### Volume per atom and maximum atomic spin moment across crystals of four elements

The table below covers 18 crystals of four elements. The volume per atom and maximum atomic spin moment in it were calculated with PBEsol, using VASP 6.6.1.

```
crystal     structure  volume per atom (Å³)  max. spin moment of an atom (μB)
ZrTiNb2O8        Pmm2                10.374                              0.49
TiTa2VGe4        P2/m                16.806                              0.79
FeCoNiPt           Cm                11.935                              2.71
Li2Mn3CoO8        R3m                 9.400                              2.68
SrTiFe2O6          R3                11.031                              3.59
Gd2AlGaO6          R3                11.818                              6.78
CrInFeCu         P4mm                14.050                              2.73
MnCoNiPd         P4mm                12.258                              3.47
La2TiFeO6         R-3                11.991                              3.54
MnFeNiPd         Pmm2                12.460                              3.36
Hf4CrCN4          R3m                10.907                              2.06
CaMnZnO4         I4mm                10.726                              2.48
MnNi9PtRu        P4mm                11.191                              3.16
KGdCo2O6       P4/mmm                10.480                              6.79
CoAgPtRu         Pmmm                14.043                              1.73
CeDyFe2Si2       P4mm                17.139                              4.70
Y4MnFe3Si4      P-4m2                17.264                              2.00
Fe4Ni2PdPt     P4/mmm                12.083                              2.74
```

If you try to match maximum atomic spin moment against volume per atom, nothing systematic comes out here. If you look at Li2Mn3CoO8 and CrInFeCu, the maximum atomic spin moment is close, 2.68 μB versus 2.73 μB, but the volume per atom is 9.400 Å³ versus 14.050 Å³, which is a clear difference. Among these crystals, KGdCo2O6 has the largest maximum atomic spin moment, 6.79 μB, while ZrTiNb2O8 has the smallest, 0.49 μB.